Below are 15 crystals of space group Cm with their electronic permittivity, band gap, formation energy and lattice parameter c, all calculated with PBE using the unnamed plane-wave code.

| crystal | electronic relative permittivity | band gap (eV) | formation energy (eV/atom) | c (Å) |
|---|---|---|---|---|
| MgCdTe2 | 6.773 | 1.4 | -0.67 | 7.5876 |
| ScAlGa2N4 | 8.261 | 1.9 | -0.71 | 5.2439 |
| Al2BN3 | 4.775 | 4.3 | -1.08 | 6.9467 |
| Sc2AlInN4 | 8.733 | 1.3 | -1.05 | 5.4538 |
| Al2Ga2AsP3 | 9.867 | 1.4 | -0.50 | 6.8141 |
| AlGa3B2P6 | 10.360 | 0.9 | -0.28 | 6.3744 |
| ScAl3In2N6 | 5.984 | 1.7 | -0.84 | 7.9368 |
| Sc2AlGaB2N6 | 6.377 | 2.7 | -0.93 | 7.2149 |
| Al4GaBN6 | 4.896 | 3.7 | -1.01 | 7.2963 |
| YAlGa4N6 | 5.985 | 2.0 | -0.72 | 5.2665 |
| Sc2AlGaN4 | 8.692 | 1.0 | -1.16 | 5.3527 |
| YAlGaN3 | 5.864 | 2.4 | -1.07 | 5.2280 |
| YScGa2N4 | 9.720 | 1.3 | -0.80 | 5.7512 |
| Al2Ga3BP6 | 9.960 | 1.2 | -0.41 | 6.5270 |
| ScGa2N3 | 6.416 | 2.0 | -0.79 | 7.8332 |

Crystals with a larger band gap mostly have a lower electronic permittivity. Compare Al2Ga2AsP3 and Sc2AlGaN4: Al2Ga2AsP3 has the larger band gap (1.4 eV, 1.0 eV), but the higher electronic permittivity (9.867, 8.692). At 10.360, the electronic permittivity of AlGa3B2P6 is the highest. At 4.775, that of Al2BN3 is the lowest. Averaged over the 3 crystals that contain phosphorus, the electronic permittivity is 10.062, against 6.873 for the others.